The table covers 16 point defects in crystals that contain gold. Its columns give the change in volume per atom and distance to the site's neighbours, as calculated with PBEsol in GPAW.

<table>
<tr><th>crystal</th><th>crystal structure</th><th>defect</th><th>change in volume (%)</th><th>mean distance to neighbours (Å)</th></tr>
<tr><td>CuAuO</td><td>Cmme</td><td>Co-doped, cell of 24 atoms</td><td>-0.82</td><td>1.81</td></tr>
<tr><td>NaAuTe</td><td>P6_3/mmc</td><td>Sb-doped, cell of 24 atoms</td><td>0.71</td><td>2.61</td></tr>
<tr><td>AlGaAu</td><td>R-3m</td><td>Ag-doped, cell of 24 atoms</td><td>0.02</td><td>2.62</td></tr>
<tr><td>Cu3AuSn4</td><td>P-3m1</td><td>25% Ge</td><td>-3.90</td><td>2.69</td></tr>
<tr><td>Cu3Au</td><td>P-6m2</td><td>25% Pt</td><td>-1.32</td><td>2.70</td></tr>
<tr><td>InAuTe2</td><td>R3m</td><td>25% Si</td><td>-1.96</td><td>2.70</td></tr>
<tr><td>Cu2AuSn3</td><td>P6_3/mmc</td><td>Sb-doped, cell of 36 atoms</td><td>0.28</td><td>2.76</td></tr>
<tr><td>Li3Au</td><td>Fm-3m</td><td>Mg-doped, cell of 32 atoms</td><td>0.40</td><td>2.78</td></tr>
<tr><td>AuPt7</td><td>Fm-3m</td><td>14.3% Pd</td><td>-0.46</td><td>2.78</td></tr>
<tr><td>CuAuSn2</td><td>P3m1</td><td>16.7% Bi</td><td>2.47</td><td>2.83</td></tr>
<tr><td>Be4CdAu3</td><td>R3</td><td>25% Zn</td><td>6.81</td><td>2.83</td></tr>
<tr><td>In3Ni2Au2Sn3</td><td>P3m1</td><td>16.7% Ga</td><td>-1.19</td><td>2.85</td></tr>
<tr><td>CuAu3</td><td>Cu3Au type</td><td>Pt-doped, cell of 32 atoms</td><td>0.66</td><td>2.86</td></tr>
<tr><td>Au</td><td>fcc</td><td>Zn-doped, cell of 27 atoms</td><td>-0.64</td><td>2.86</td></tr>
<tr><td>CuAuSn8</td><td>C222</td><td>12.5% Sb</td><td>0.23</td><td>2.95</td></tr>
<tr><td>InAuSn2</td><td>P4mm</td><td>25% Ag</td><td>-0.16</td><td>2.99</td></tr>
</table>

The change in volume per atom does not follow the distance to the site's neighbours in any clear way here. Be4CdAu3 with 25% Zn and Pt-doped CuAu3 have nearly the same distance to the site's neighbours, 2.83 Å and 2.86 Å. Their change in volume per atom differs clearly, at 6.81 % and 0.66 %.